**Results for crystals of space group I-4: band gap, maximum zone-centre phonon frequency without LO shift, density and volume per atom**

Here we collect band gap, maximum zone-centre phonon frequency without LO shift, density and volume per atom of 17 crystals of space group I-4, each value calculated with PBEsol using VASP. PBEsol usually gives band gaps smaller than those measured.

| crystal | band gap (eV) | max. phonon at Γ, no LO shift (cm⁻¹) | density (g/cm³) | volume per atom (Å³) |
|---|---|---|---|---|
| ZrHfTiGeO8 | 3.210 | 767.1 | 6.9 | 10.416 |
| AlGaIn2N4 | 0.951 | 669.6 | 6.1 | 12.987 |
| AlCu2BS4 | 1.824 | 617.3 | 3.8 | 15.861 |
| Al2CuAuS4 | 1.232 | 450.2 | 4.8 | 19.188 |
| Al4GaP5 | 1.458 | 435.6 | 2.7 | 20.401 |
| AlPSe4 | 1.052 | 421.4 | 4.1 | 25.437 |
| ZrTiS4 | 1.506 | 411.6 | 2.8 | 26.200 |
| HfZnCu2S4 | 1.282 | 372.1 | 5.4 | 19.237 |
| ZrSnS4 | 1.357 | 368.0 | 3.4 | 27.861 |
| GaInCu2S4 | 0.435 | 338.3 | 4.7 | 19.500 |
| AlGaAu2Se4 | 0.000 | 331.4 | 7.0 | 24.014 |
| Al5Sb4As | 1.142 | 327.2 | 4.1 | 27.920 |
| VAlTe4 | 0.000 | 318.2 | 5.3 | 30.996 |
| In2CuAuS4 | 0.000 | 315.7 | 5.8 | 22.124 |
| In2AgAuS4 | 0.000 | 307.6 | 5.8 | 23.701 |
| Ga2CdTe4 | 1.105 | 215.1 | 5.8 | 31.376 |
| Ag2HgI4 | 1.101 | 130.4 | 6.1 | 35.866 |

The volume per atom and the maximum zone-centre phonon frequency without LO shift tend to move in opposite directions: a larger volume per atom usually comes with a lower maximum zone-centre phonon frequency without LO shift. Compare ZrSnS4 with In2CuAuS4: the volume per atom of ZrSnS4 is larger (27.861 Å³ against 22.124 Å³), and still its maximum zone-centre phonon frequency without LO shift is higher, at 368.0 cm⁻¹ against 315.7 cm⁻¹.

ZrHfTiGeO8 has the highest maximum zone-centre phonon frequency without LO shift in the table, at 767.1 cm⁻¹, and Ag2HgI4 the lowest, at 130.4 cm⁻¹. Mean maximum zone-centre phonon frequency without LO shift: 515.6 cm⁻¹ for the 3 crystals that contain zirconium, 375.0 cm⁻¹ for all others.